# Computed formation energy and lattice parameter a for crystals of the Cu3Au type

Calculations with PBE in SIESTA provided the formation energy and lattice parameter a of 16 crystals of the Cu3Au type, which are listed in the table below.

```
crystal  formation energy (eV/atom)  a (Å)
HfAg3                         0.223   4.25
MgAu3                        −0.390   4.16
ScAl3                        −0.460   4.11
Nb3Si                        −0.244   4.08
Al3Ag                         0.026   4.08
NiAg3                         0.216   4.01
AgPt3                         0.023   4.00
Li3Si                        −0.093   3.97
PdPt3                        −0.024   3.96
Ti3Co                         0.007   3.93
Li3Cu                         0.036   3.92
TaRu3                        −0.195   3.90
Zn3Mo                        −0.078   3.84
Cu3Au                        −0.024   3.78
MnNi3                        −0.126   3.56
FeNi3                        −0.097   3.54
```

The values in the table reveal no clear connection between lattice parameter a and formation energy. Splitting the table by whether the crystals contain silver gives a mean formation energy of 0.122 eV/atom for those 4 and −0.141 eV/atom for the rest. With 0.223 eV/atom, the formation energy of HfAg3 is the highest in the table. That of ScAl3, −0.460 eV/atom, is the lowest.